We calculated the maximum atomic spin moment and density of states near the Fermi level of 17 point defects in crystals that contain nickel with PBEsol, using VASP. The results are shown in the table below.

| crystal | crystal structure | defect | max. spin moment of an atom (μB) | DOS within 0.4 eV of the Fermi level (states/eV per atom) |
|---|---|---|---|---|
| Al4Co2NiIr | Pmmm | 25% Cu | 0.0 | 0.452 |
| MnNiSb | half-Heusler | Sb interstitial, cell of 25 atoms | 3.6 | 0.463 |
| AlNi | CsCl type | Ti-doped, cell of 32 atoms | 0.6 | 0.550 |
| ZnFe2Ni3 | P4/mmm | 8.33% Pt | 2.6 | 0.706 |
| MnNi | CsCl type | 12.5% Pt | 3.5 | 0.793 |
| CoNi2Cu3 | P3m1 | 12.5% Ga | 1.6 | 0.802 |
| FeNi | Fmmm | 25% Cu | 2.6 | 0.870 |
| Fe2Co3Ni3 | P-4m2 | Pt-doped, cell of 32 atoms | 2.7 | 0.884 |
| MnFeNi2 | Pmmm | Ti-doped, cell of 32 atoms | 2.8 | 0.972 |
| Co2NiPt | P3m1 | 11.1% Fe | 2.6 | 0.980 |
| FeNi3 | I4/mmm | 12.5% Cu | 2.8 | 1.022 |
| FeCo2Ni | P4/mmm | 25% Al | 2.5 | 1.054 |
| Fe3Ni4 | R-3m | 8.33% Ga | 2.4 | 1.081 |
| MnCo4Ni3 | P-4m2 | 6.25% Fe | 3.0 | 1.138 |
| FeNi5Pt2 | P4/mmm | 20% Pd | 2.9 | 1.217 |
| CoNi | R-3m | Co vacancy, cell of 31 atoms | 1.7 | 1.236 |
| Ni | hcp | 4.17% Pt | 0.7 | 1.658 |

The density of states near the Fermi level spans a range from 0.452 states/eV per atom for Al4Co2NiIr with 25% Cu up to 1.658 states/eV per atom for Ni with 4.17% Pt. These are the lowest and highest values in the table. The maximum atomic spin moment and the density of states near the Fermi level show no clear connection in these results.